The table below gives the density and volume per atom of 13 crystals that contain sulfur. All values come from PET-MAD-S 1.6 calculations carried out in UPET.

| crystal | structure | density (g/cm³) | volume per atom (Å³) |
|---|---|---|---|
| Ge2Sb2Te3SeS | Cm | 5.4 | 30.214 |
| In4Se5S | P1 | 5.1 | 28.830 |
| In2CdS4 | Ama2 | 4.2 | 26.268 |
| CdHgS2 | Pna2_1 | 6.1 | 25.799 |
| Cd2BiAsS6 | P-31m | 4.6 | 25.171 |
| Y2GaInS6 | P-6m2 | 3.9 | 23.678 |
| CaS | rock salt | 2.6 | 23.223 |
| Re3MoTe4S4 | R3m | 8.3 | 21.561 |
| Cd3SeS2 | P2/m | 6.3 | 21.102 |
| ZnAu2SiS4 | I-4 | 6.3 | 20.336 |
| Cu3SbS4 | P1 | 4.8 | 18.952 |
| CuPS | Pnma | 4.1 | 17.273 |
| GaCuS2 | R3m | 4.8 | 17.213 |

Knowing the density of a crystal in this table tells little about its volume per atom. The density of a crystal equals the mean atomic mass divided by the volume per atom. With the mass in u and the volume in Å³, multiplying the quotient by 1.6605 gives the density in g/cm³.